## Computed formation energy and density of states near the Fermi level, crystals of space group Cmcm that contain germanium

The table lists the formation energy and density of states near the Fermi level of 8 crystals of space group Cmcm that contain germanium, calculated with PBE in VASP. The mean atomic mass is not a calculated result. It follows from the chemical formula.

```
crystal  formation energy (eV/atom)  DOS within 0.2 eV of the Fermi level (states/eV per atom)  mean atomic mass (u)
YAlGe                        -0.673                                                       0.28                    63
YTlGe                        -0.391                                                       0.50                   122
YGeSn                        -0.534                                                       0.47                    93
YGe                          -0.902                                                       0.51                    81
YMgGe                        -0.579                                                       0.56                    62
ScGe                         -0.827                                                       0.52                    59
ZrGeH3                       -0.238                                                       0.15                    33
WSiGe                        -0.101                                                       0.17                    95
```

Of all entries, YMgGe has the highest density of states near the Fermi level (0.56 states/eV per atom). The lowest belongs to ZrGeH3 (0.15 states/eV per atom). Crystals with a higher density of states near the Fermi level mostly have a lower formation energy.

YTlGe departs from the tendency relative to YAlGe: a higher density of states near the Fermi level (0.50 states/eV per atom against 0.28 states/eV per atom) with a higher formation energy (-0.391 eV/atom against -0.673 eV/atom). Averaged over the 5 crystals that contain yttrium, the density of states near the Fermi level is 0.46 states/eV per atom. Over the remaining crystals it is 0.28 states/eV per atom.